**Table of ionisation energy and minimum direct gap for films with (010) faces**

This section reports ionisation energy and minimum direct gap of 9 films with (010) faces, computed with HSE06@PBE in GPAW 26.7.0. The input structures were relaxed with PBE prior to this work.

```
crystal          crystal structure    film  ionisation energy (eV)  minimum direct gap (eV)
ZrHfO4(010)                   Pmmn   7.2 Å                   7.171                    5.524
MgZn2O3(010)                  Imm2  14.7 Å                   7.621                    3.257
Ga2S3(010)                      Cc   6.6 Å                   6.818                    3.058
Zn4TeSeS2(010)                  Cm   6.1 Å                   6.365                    2.978
ZnCdHg2S4(010)                  Cm   4.1 Å                   6.496                    2.586
K2Au2GeSe4(010)               Fddd  14.0 Å                   5.777                    2.225
Ga2InN3(010)                  Imm2  20.0 Å                   6.609                    1.635
AlGaInAs3(010)                  Cm   6.2 Å                   5.484                    1.526
Al2GaP3(010)                    Cc   5.8 Å                   6.020                    1.115
```

A higher ionisation energy mostly goes with a larger minimum direct gap in this set. The tendency does not hold for Ga2InN3(010) compared with Zn4TeSeS2(010). With a higher ionisation energy (6.609 eV, against 6.365 eV for Zn4TeSeS2(010)), Ga2InN3(010) has a smaller minimum direct gap, 1.635 eV against 2.978 eV. At the upper end of the minimum direct gap range is ZrHfO4(010) with 5.524 eV. At the lower end is Al2GaP3(010) with 1.115 eV.